### Crystals of the NiAs type: lattice parameter a, density of states near the Fermi level and Fermi velocity

The lattice parameter a, density of states near the Fermi level and Fermi velocity of 6 crystals of the NiAs type are shown below. They were computed with VASP at the r2SCAN-L level.

| crystal | a (Å) | DOS within 0.2 eV of the Fermi level (states/eV per atom) | mean Fermi velocity (×10⁵ m/s) |
|---|---|---|---|
| PdTe | 4.20 | 0.6 | 5.4 |
| AuSi | 3.91 | 0.4 | 8.7 |
| AuPb | 4.60 | 0.4 | 11.3 |
| AlSb | 4.13 | 0.4 | 7.9 |
| AuSn | 4.39 | 0.3 | 11.3 |
| NbN | 2.98 | 0.2 | 4.2 |

The lattice parameter a and the Fermi velocity tend to rise together. A larger lattice parameter a usually goes with a higher Fermi velocity. The tendency does not hold for PdTe and AuSi. The lattice parameter a of PdTe is larger: 4.20 Å against 3.91 Å. But its Fermi velocity is lower: 5.4 ×10⁵ m/s against 8.7 ×10⁵ m/s. Among these crystals, the lattice parameter a is largest for AuPb and smallest for NbN. The values are 4.60 Å and 2.98 Å. The 3 crystals that contain gold have a mean lattice parameter a of 4.30 Å. The others have a mean of 3.77 Å.